# Table of maximum zone-centre phonon frequency without LO shift and transverse speed of sound, crystals of two elements

Calculations with r2SCAN+rVV10 in the unnamed code were carried out for 10 crystals of two elements. The table gives the resulting maximum zone-centre phonon frequency without LO shift and transverse speed of sound.

| crystal | max. phonon at Γ, no LO shift (cm⁻¹) | transverse speed of sound (km/s) |
|---|---|---|
| AlRu (CsCl type) | 327.9 | 3.875 |
| TaB2 (P6_3/mmc) | 894.3 | 4.639 |
| Ge3Pb (P-4m2) | 248.1 | 2.187 |
| MoB2 (P6_3/mmc) | 919.1 | 5.753 |
| Bi5Sb3 (R3m) | 133.8 | 1.528 |
| AlIr (CsCl type) | 300.0 | 2.877 |
| BaO2 (I4/mmm) | 913.5 | 2.691 |
| SrO2 (I4/mmm) | 935.3 | 3.274 |
| AlRh (CsCl type) | 295.0 | 3.638 |
| PbS (rock salt) | 61.8 | 2.091 |

The highest maximum zone-centre phonon frequency without LO shift in the table belongs to SrO2, at 935.3 cm⁻¹. The lowest belongs to PbS, at 61.8 cm⁻¹. In most cases, a crystal with a higher transverse speed of sound also has a higher maximum zone-centre phonon frequency without LO shift. TaB2 and SrO2 run against this tendency. TaB2 has the higher transverse speed of sound of the two (4.639 km/s against 3.274 km/s), yet its maximum zone-centre phonon frequency without LO shift is lower (894.3 cm⁻¹ against 935.3 cm⁻¹). Another exception concerns AlRh and BaO2. Of the two, AlRh has the higher transverse speed of sound, 3.638 km/s as opposed to 2.691 km/s. Its maximum zone-centre phonon frequency without LO shift, however, is lower than that of BaO2, at 295.0 cm⁻¹ against 913.5 cm⁻¹.